### Comparison of crystals that contain oxygen by calculated band gap and effective electron mass

The table reports band gap and effective electron mass for 8 crystals that contain oxygen. These values were not measured but calculated, with r2SCAN in GPAW 26.7.0. The calculations were carried out on structures that had already been relaxed with PBE. No calculation is required for the mean atomic mass, which is determined by the formula.

| crystal | structure | mean atomic mass (u) | band gap (eV) | electron mass (mₑ) |
|---|---|---|---|---|
| HfO2 | I4_1/amd | 70.16 | 5.0 | 0.6 |
| SiGeO4 | F-43m | 27.45 | 4.8 | 0.5 |
| Mg4ZnO5 | I4/m | 24.26 | 3.9 | 0.3 |
| AlGa2InO6 | R3 | 37.72 | 3.1 | 0.3 |
| KNaNbSbO6 | F-43m | 37.27 | 2.8 | 0.3 |
| La2YScO6 | P-3m1 | 50.77 | 2.2 | 0.5 |
| MgIn4CdO8 | F-43m | 51.71 | 1.8 | 0.2 |
| Zn3CdO4 | P-43m | 46.57 | 0.7 | 0.1 |

The effective electron mass is largest for HfO2 (0.6 mₑ) and smallest for Zn3CdO4 (0.1 mₑ). A broad positive relation between effective electron mass and band gap is seen: the crystals with a larger effective electron mass mostly show a larger band gap. An exception to this tendency is provided by La2YScO6 and Mg4ZnO5: La2YScO6 has the larger effective electron mass of the two (0.5 mₑ against 0.3 mₑ), yet its band gap (2.2 eV) is smaller than that of Mg4ZnO5 (3.9 eV).